The following table summarises density of states near the Fermi level and formation energy for 16 crystals that contain zirconium. The values were computed in CP2K at the PBE level. The mean atomic mass is not a result of the calculations but follows from the formula.

```
crystal             DOS within 0.2 eV of the Fermi level (states/eV per atom)  mean atomic mass (u)  formation energy (eV/atom)
CaZrNbPbO6 (F-43m)                                                      0.340                 52.74                      −2.539
ZrHfNbN3 (I4mm)                                                         0.344                 67.44                      −1.548
ZrTiN2 (P-3m1)                                                          0.422                 41.78                      −1.459
ZrHfNb2MoN5 (Imm2)                                                      0.361                 62.15                      −1.223
Zr2NCl (P-6m2)                                                          0.364                 57.98                      −1.108
ZrHf4C5 (I4/mmm)                                                        0.127                 86.52                      −1.048
ZrC (rock salt)                                                         0.154                 51.62                      −0.939
ZrHfB2 (P4/mmm)                                                         0.571                 72.83                      −0.483
Zr3Pt (P6_3/mmc)                                                        1.121                117.19                      −0.416
ZrSn2 (Fddd)                                                            0.369                109.55                      −0.406
ZrSnTe4 (P-4m2)                                                         0.554                120.06                      −0.321
ZrMoSiGe (Pmmm)                                                         0.572                 71.97                      −0.230
Zr4AlCd (P-6m2)                                                         0.889                 84.05                      −0.196
ZrHg3 (Cu3Au type)                                                      0.888                173.25                      −0.083
ZrTiTaV (Pmm2)                                                          1.459                 92.75                       0.144
Zr2Si3Ge3C2 (R3m)                                                       0.604                 50.86                       0.185
```

- Values of the formation energy range from −2.539 eV/atom for CaZrNbPbO6 to 0.185 eV/atom for Zr2Si3Ge3C2.
- Crystals with a higher density of states near the Fermi level tend to have a higher formation energy as well, though not without exceptions.
- The tendency does not hold for ZrTiN2 compared with ZrC. With density of states near the Fermi level values of 0.422 states/eV per atom and 0.154 states/eV per atom, their formation energies are −1.459 eV/atom and −0.939 eV/atom, so the formation energy of ZrTiN2 is lower.
- Another exception is given by ZrHfNbN3 and ZrHf4C5. Although ZrHfNbN3 has a higher density of states near the Fermi level than ZrHf4C5, 0.344 states/eV per atom versus 0.127 states/eV per atom, a formation energy of −1.548 eV/atom is computed for it, which is lower than the −1.048 eV/atom of ZrHf4C5.
- The 3 crystals that contain niobium have a mean formation energy of −1.770 eV/atom, the others one of −0.489 eV/atom.